Consider 16 point defects in crystals that contain oxygen. For each of them, distance to the site's neighbours and change in volume per atom were calculated with PET-OMat-S, using UPET 0.3.1, and the results are collected in the table.

```
crystal     crystal structure                      defect  mean distance to neighbours (Å)  change in volume (%)
HfGeO4                 P6_3mc  As-doped, cell of 36 atoms                           2.5561                  −3.5
HfWO5                  Pmc2_1                        5% P                           2.4627                  −2.5
Ta2O5                    Pbam   W-doped, cell of 28 atoms                           1.9407                  −1.5
BaTiO3                   P4mm   W-doped, cell of 40 atoms                           2.0367                  −0.8
La2Ti2O7                Fd-3m   V-doped, cell of 44 atoms                           1.9951                  −0.1
Sr3HfTi2O9             P4/mmm  Bi-doped, cell of 30 atoms                           2.7890                   0.1
ZrHf3O8                  Pmm2                     3.12% N                           2.0491                   0.7
AlGaO3                     Cm                     5.56% N                           1.9228                   0.8
AlBO3                    R-3c  Ge-doped, cell of 40 atoms                           1.7485                   2.0
NbAlO4                   C2/m   S-doped, cell of 48 atoms                           2.2195                   2.5
Mg4CdO5                 I-4m2                       20% N                           2.1087                   2.7
AlGa3O6                    R3  In-doped, cell of 40 atoms                           2.1493                   3.1
BaZrO3       cubic perovskite                    4.17% As                           2.5103                   4.4
Si3GeO8                  C2/m                     12.5% F                           1.9883                   7.7
BaSrTi2O6                Amm2                     8.33% P                           2.4214                   8.9
RuO2                     Pa-3                      25% Bi                           2.3900                  13.9
```

For this set, knowing change in volume per atom tells us little about distance to the site's neighbours. The 4 crystals that contain hafnium have a mean change in volume per atom of −1.3 %. The others average 3.6 %.